# Table of elastic constant C12, density, elastic constant C44 and Poisson's ratio for crystals that contain tungsten

Calculations with PET-OMat-S in UPET 0.3.1 gave the elastic constant C12, density, elastic constant C44 and Poisson's ratio of 13 crystals that contain tungsten, which the table reports.

```
crystal	C12 (GPa)	density (g/cm³)	C44 (GPa)	Poisson's ratio
TiW2CN2 (P-6m2)	184.2	12.289	204.4	0.2156
Ti3VWC5 (R3m)	148.2	7.284	195.4	0.2280
HfTaWC3 (I4mm)	222.7	14.132	139.3	0.2500
ScWC2 (P6_3/mmc)	98.5	9.378	138.2	0.2244
Cr2W2P3N (P3m1)	85.2	9.507	129.8	0.2550
Ta4Cr3WN8 (P-6m2)	170.1	12.213	124.2	0.2502
HfAl2W3C2 (P3m1)	106.4	11.860	122.2	0.2749
VCr2WN2 (P4mm)	283.1	9.893	118.9	0.2767
TiTaCo9W (P3m1)	137.8	11.178	106.5	0.2653
K2TiWO6 (P4/mmm)	76.5	5.346	94.8	0.2181
NbAl6W (P4/mmm)	122.2	5.840	93.4	0.2512
TaWSi2C4 (P3m1)	134.5	8.077	47.5	0.3259
TaV2W (Heusler)	171.0	12.708	21.7	0.4310
```

Ordering the crystals by density shows that the elastic constant C12 is generally higher where the density is higher. Compared with Ti3VWC5, HfAl2W3C2 has a higher density (11.860 g/cm³ against 7.284 g/cm³) but an elastic constant C12 that is lower (106.4 GPa against 148.2 GPa). This pair runs against the tendency. A further exception concerns Cr2W2P3N and NbAl6W: Cr2W2P3N has the higher density (9.507 g/cm³ against 5.840 g/cm³), yet its elastic constant C12 is lower (85.2 GPa against 122.2 GPa).